# Crystals of space group P4mm compared by formation energies

The formation energies of 11 crystals of space group P4mm were calculated with PBE+D3(BJ) in CP2K 2026.2 and are gathered in the table that follows. The column of mean atomic masses is derived from the formulas and is independent of the calculations.

| crystal | mean atomic mass (u) | formation energy (eV/atom) |
|---|---|---|
| Ba2GaAuBr8 | 98.38 | -1.48 |
| TlSbO2 | 89.53 | -0.94 |
| Ca2TeSe | 71.68 | -1.91 |
| Ba2GaAuCl8 | 68.75 | -1.65 |
| CdSn3O4 | 66.57 | -1.12 |
| CdSnO2 | 65.78 | -0.96 |
| ZnSn3O4 | 60.69 | -1.17 |
| Ba2SnPbH8 | 50.72 | -0.17 |
| Ba2HgSnH8 | 50.17 | -0.13 |
| Ba2GaAuH8 | 45.78 | -0.15 |
| Ba2CaSnH8 | 36.79 | -0.35 |

Of the crystals in the table, Ba2HgSnH8 has the highest formation energy, at -0.13 eV/atom, and Ca2TeSe has the lowest, at -1.91 eV/atom. Crystals with a higher mean atomic mass tend to have a lower formation energy, though the trend is not strict. Among the crystals that break the pattern are TlSbO2 and ZnSn3O4, where a higher mean atomic mass for TlSbO2 (89.53 u against 60.69 u) goes with a higher formation energy (-0.94 eV/atom against -1.17 eV/atom). The 4 crystals that contain hydrogen have a mean formation energy of -0.20 eV/atom, while the remaining ones average -1.32 eV/atom.

These results say nothing about whether each crystal can be made, and some of the structures exist only on paper.